The ionisation energy and electron affinity of 10 films that contain gallium were computed at the PBEsol level with GPAW 26.7.0. The table below collects the results.

\begin{tabular}{lrrrr}
\hline
crystal & crystal structure & film & ionisation energy (eV) & electron affinity (eV) \\
\hline
Sc2GaN3(10-10) & P-3m1 & 5.4 Å & 5.354 & 3.4 \\
GaInAsN(11-20) & R3m & 5.4 Å & 4.633 & 4.5 \\
Ga3In2As5(100) & C2 & 9.2 Å & 4.685 & 4.0 \\
Ga4SbAs3(010) & Cm & 8.2 Å & 5.070 & 3.9 \\
Ga3AsP2(11-20) & P3m1 & 7.8 Å & 5.192 & 4.1 \\
Ga2AsCl(100) & Pmn2\_1 & 4.0 Å & 5.269 & 4.1 \\
GaInSe2(100) & Pmn2\_1 & 4.0 Å & 5.465 & 4.5 \\
Ga2PN(11-20) & P3m1 & 3.5 Å & 5.445 & 3.2 \\
GaCuS2(11-20) & P3m1 & 7.5 Å & 5.286 & 4.3 \\
AlGaInBiSb4(100) & I-4 & 6.4 Å & 4.815 & 4.2 \\
\hline
\end{tabular}

GaInSe2(100) had the highest ionisation energy in the table (5.465 eV), and GaInAsN(11-20) had the lowest ionisation energy (4.633 eV). The electron affinity showed no clear dependence on ionisation energy across the table. A similar ionisation energy did not mean a similar electron affinity: GaInSe2(100) and Ga2PN(11-20) had 5.465 eV and 5.445 eV, yet 4.5 eV and 3.2 eV.